Computed lattice parameter c, band gap, volume per atom and density for a set of crystals of space group C2 that contain selenium

Listed below are the lattice parameter c, band gap, volume per atom and density of 9 crystals of space group C2 that contain selenium, each computed at the PBEsol level with SIESTA 5.4.2.

| crystal | c (Å) | band gap (eV) | volume per atom (Å³) | density (g/cm³) |
|---|---|---|---|---|
| ZnCd6Hg3Te8Se2 | 6.364 | 0.294 | 31.94 | 6.552 |
| Mg4Hg2Te4SeS | 6.353 | 1.127 | 31.15 | 4.975 |
| Zn3Cd6HgTe8Se2 | 6.268 | 0.627 | 30.74 | 6.077 |
| GaSbTe2Se | 7.376 | 0.000 | 29.48 | 5.922 |
| SnPbSeS | 8.437 | 0.000 | 26.49 | 6.847 |
| In2CdSe2S2 | 5.683 | 1.055 | 26.40 | 5.069 |
| ZnGa4CdSe8 | 7.973 | 1.370 | 24.80 | 5.205 |
| ZnAl4CdSe8 | 7.977 | 2.153 | 24.69 | 4.408 |
| CoCu2SnSe4 | 5.598 | 0.000 | 22.23 | 5.796 |

The lattice parameter c was largest for SnPbSeS (8.437 Å) and smallest for CoCu2SnSe4 (5.598 Å). The data gave no indication that the lattice parameter c and the band gap were related. With 5.683 Å and 5.598 Å, In2CdSe2S2 and CoCu2SnSe4 hardly differed in lattice parameter c. Their band gap, however, was 1.055 eV and 0.000 eV.